## Transverse speed of sound, minimum optical phonon frequency and Young's modulus across a set of crystals of three elements

This table collects calculated values for 11 crystals of three elements. The properties shown are transverse speed of sound, minimum optical phonon frequency and Young's modulus, and every value comes from Stillinger-Weber calculations in LAMMPS.

```
crystal,structure,transverse speed of sound (km/s),min. optical phonon at Γ (cm⁻¹),Young's modulus (GPa)
CdZnS2,Pmc2_1,2.7,84.4,84.17
Cd4HgS5,R3m,2.6,44.4,93.94
Zn4Te3S,Cm,2.3,66.3,76.27
Cd4HgSe5,Imm2,2.1,52.4,72.33
Hg3SeS2,P31m,1.7,51.4,59.65
Cd2HgTe3,I-4m2,1.7,51.9,47.28
HgZnTe2,P6_3mc,1.6,26.4,45.81
CdHg2Te3,P3m1,1.5,33.4,42.98
ZnHg3Te4,Cm,1.4,40.1,42.57
ZnHg5Te6,P31m,1.4,40.1,41.20
Hg8Te7Se,Pmm2,1.4,36.0,39.88
```

As a rule, crystals with a higher minimum optical phonon frequency also have a higher transverse speed of sound, though the rule does not hold in every case. ZnHg3Te4 does not follow this pattern. Its minimum optical phonon frequency of 40.1 cm⁻¹ is higher than the 26.4 cm⁻¹ of HgZnTe2, yet its transverse speed of sound, 1.4 km/s, is lower than that of HgZnTe2 (1.6 km/s). Let us look at one more case that does not follow the pattern. For Cd4HgSe5 the minimum optical phonon frequency is 52.4 cm⁻¹ and for Cd4HgS5 it is 44.4 cm⁻¹, so Cd4HgSe5 has the higher minimum optical phonon frequency. Even so, its transverse speed of sound of 2.1 km/s is lower than the value of 2.6 km/s for Cd4HgS5. Taking the mean minimum optical phonon frequency over the 4 crystals that contain sulfur gives 61.6 cm⁻¹. For the remaining crystals, the mean is 40.0 cm⁻¹. The minimum optical phonon frequency spans a range from 26.4 cm⁻¹ for HgZnTe2 up to 84.4 cm⁻¹ for CdZnS2. These are the lowest and highest values in the table.